## Computed band gap and effective electron mass across crystals of space group Cm

This brief covers 12 crystals of space group Cm. Their band gap and effective electron mass were calculated with LDA, run in CP2K.

| crystal | band gap (eV) | electron mass (mₑ) |
|---|---|---|
| AlGa2In2As5 | 0.3 | 0.024 |
| AlGa2SbAs2 | 0.6 | 0.048 |
| Ga4As3P | 0.7 | 0.065 |
| AlGa4As3P2 | 1.2 | 0.076 |
| Zn3Al3SbAs2Se3 | 0.9 | 0.106 |
| Zn4Te3S | 0.6 | 0.119 |
| MgZn2CdSe2S2 | 1.4 | 0.128 |
| Mg2ZnCd2O5 | 0.8 | 0.175 |
| YAl2Ga2InP6 | 1.2 | 0.213 |
| YAl3In2N6 | 1.6 | 0.228 |
| ScAlInN3 | 1.9 | 0.273 |
| ScAlGaInN4 | 1.8 | 0.507 |

The largest band gap belongs to ScAlInN3 and the smallest band gap to AlGa2In2As5. As a tendency, a larger effective electron mass goes with a larger band gap. Mg2ZnCd2O5 and AlGa4As3P2 run against this: Mg2ZnCd2O5 has the larger effective electron mass (0.175 mₑ against 0.076 mₑ), yet its band gap is smaller, 0.8 eV against 1.2 eV. The mean band gap is 1.8 eV over the 3 crystals that contain nitrogen and 0.9 eV over the remainder.